## A table of electronic permittivity and minimum direct gap for crystals that contain scandium

We calculated the electronic permittivity and minimum direct gap of 8 crystals that contain scandium with LDA, using Quantum ESPRESSO, and list them in the table. The geometries were taken from an earlier relaxation with PBE, a method different from the one used here. Whether each of these crystals can be made is not something these calculations can decide, and some of them have so far existed only on paper.

\begin{tabular}{lrr}
\hline
crystal & electronic relative permittivity & minimum direct gap (eV) \\
\hline
ScAl3O6 (P-3m1) & 3.7 & 4.03 \\
ScAlN2 (P3m1) & 5.9 & 3.07 \\
ScAl2InN4 (P3m1) & 6.0 & 1.60 \\
ScInN2 (R-3m) & 9.4 & 2.29 \\
YScInN3 (P3m1) & 9.6 & 1.96 \\
YScAlN3 (P3m1) & 9.7 & 1.44 \\
YScGaN3 (P3m1) & 9.9 & 1.74 \\
ScGaInN3 (P3m1) & 10.0 & 1.52 \\
\hline
\end{tabular}

On the whole, the minimum direct gap is smaller where the electronic permittivity is higher, although the rule is not strict. One exception is YScInN3, which has a higher electronic permittivity than ScAl2InN4 (9.6 against 6.0) but a larger minimum direct gap (1.96 eV against 1.60 eV).